For 10 aluminium vacancies in crystals that contain nitrogen, the defect formation energy and gap between filled and empty levels were calculated with PBEsol. The calculations were run in Quantum ESPRESSO 7.5, and the results are collected in the table.

```
crystal,crystal structure,defect,defect formation energy (eV),gap between filled and empty levels (eV)
ScAlN2,P4/mmm,"Al vacancy, cell of 31 atoms",6.36,0.000
ScAl3N4,Pm-3m,"Al vacancy, cell of 31 atoms",7.00,0.000
Sc2AlIn2N5,R3m,"Al vacancy, cell of 39 atoms",7.33,0.000
Al2B3N5,R3m,"Al vacancy (site 2 of 2), cell of 39 atoms",7.37,0.000
La3Al3N2O6,Cm,"Al vacancy (3-fold site), cell of 27 atoms",7.82,0.204
GaAl3N4,Pmn2_1,"Al vacancy (site 2 of 3), cell of 31 atoms",8.77,0.605
Al2Ga2InN5,Cm,"Al vacancy (site 2 of 2), cell of 29 atoms",9.20,0.206
Al2Ga3InN6,Cm,"Al vacancy (site 2 of 2), cell of 35 atoms",9.28,0.000
GaAlN2,C222,"Al vacancy, −1.5% biaxial strain in the (110) plane, cell of 31 atoms",9.40,0.457
Al2GaN3,Cm,"Al vacancy (site 4 of 4), cell of 35 atoms",9.46,0.285
```

In general, the defect formation energy is higher where the gap between filled and empty levels is larger. The Al vacancy in La3Al3N2O6 and the Al vacancy in Al2Ga3InN6 go against this. Although the gap between filled and empty levels of the Al vacancy in La3Al3N2O6 (0.204 eV) is larger than that of the Al vacancy in Al2Ga3InN6 (0.000 eV), a lower defect formation energy is obtained for the Al vacancy in La3Al3N2O6: 7.82 eV against 9.28 eV. Among the listed crystals, 5 contain gallium. Their mean gap between filled and empty levels is 0.311 eV, against 0.041 eV for the others. Only neutral defects are considered, and atoms are taken to be exchanged with the pure elements in the energies given.